Table of density of states near the Fermi level and mean nearest-neighbour distance for films with (010) faces

8 films with (010) faces with their density of states near the Fermi level and mean nearest-neighbour distance, calculated with PBEsol in Quantum ESPRESSO.

```
crystal	crystal structure	film	DOS within 0.2 eV of the Fermi level (states/eV per atom)	mean nearest-neighbour distance (Å)
Li2VMoO4(010)	C2/m	6.9 Å	0.2	1.951
Sr2CuO3(010)	Immm	5.9 Å	0.3	2.098
ZrTiN2(010)	C2/m	9.3 Å	0.3	2.077
Pt2Ge3Pb(010)	–	12 Å, Pb at the surface	0.5	2.525
FeCo(010)	Cmme	4.0 Å	1.0	2.356
CoNiSi(010)	Pnma	7.3 Å	1.0	2.266
NiCuRu(010)	Imm2	7.2 Å	1.3	2.478
ZrNb3(010)	Cmmm	7.2 Å	1.4	2.812
```

ZrNb3(010) tops the table in density of states near the Fermi level with 1.4 states/eV per atom, and Li2VMoO4(010) comes last with 0.2 states/eV per atom. Density of states near the Fermi level and mean nearest-neighbour distance tend to rise together in this table. An exception is FeCo(010): its density of states near the Fermi level is higher than that of Pt2Ge3Pb(010) (1.0 states/eV per atom against 0.5 states/eV per atom), yet its mean nearest-neighbour distance is smaller (2.356 Å against 2.525 Å).